# Point defects in crystals that contain tin compared by substitution energy and density of states near the Fermi level

The table lists substitution energy and density of states near the Fermi level for 11 point defects in crystals that contain tin. All values were calculated with PBEsol in Quantum ESPRESSO.

```
crystal      crystal structure                      defect  substitution energy (eV)  DOS within 0.4 eV of the Fermi level (states/eV per atom)
Si5GeSnC5                 P3m1  Sb-doped, cell of 36 atoms                      3.37                                                      0.188
Ni3Sn                 P6_3/mmc  Pb-doped, cell of 24 atoms                      1.33                                                      0.765
Zr3Sn                    Pm-3n   W-doped, cell of 32 atoms                      1.32                                                      1.256
CoNiSn4                 P4/mmm  Ag-doped, cell of 24 atoms                      1.06                                                      0.445
Nb3Sn                    Pm-3n  Cr-doped, cell of 32 atoms                      0.75                                                      1.121
CdSnP2                     R3m  Ag-doped, cell of 28 atoms                      0.65                                                      0.195
MgCuSn            half-Heusler  Cd-doped, cell of 24 atoms                      0.59                                                      0.317
HgPtSn            half-Heusler  Ni-doped, cell of 24 atoms                      0.58                                                      0.434
GeSn                      R-3m  Ga-doped, cell of 28 atoms                      0.04                                                      0.130
SiGeSn                   P-3m1  Ga-doped, cell of 24 atoms                     -0.20                                                      0.132
Si3Ge2Sn2C3               P3m1   P-doped, cell of 30 atoms                     -0.21                                                      0.125
```

The substitution energy and the density of states near the Fermi level tend to rise together. Crystals with a higher substitution energy mostly have a higher density of states near the Fermi level. Compare Sb-doped Si5GeSnC5 with Cr-doped Nb3Sn. The substitution energy of Sb-doped Si5GeSnC5 is higher, at 3.37 eV against 0.75 eV. The density of states near the Fermi level of Sb-doped Si5GeSnC5 is lower, at 0.188 states/eV per atom against 1.121 states/eV per atom. This breaks the trend.

The defects are neutral. Their energies refer to atoms exchanged with the pure elements.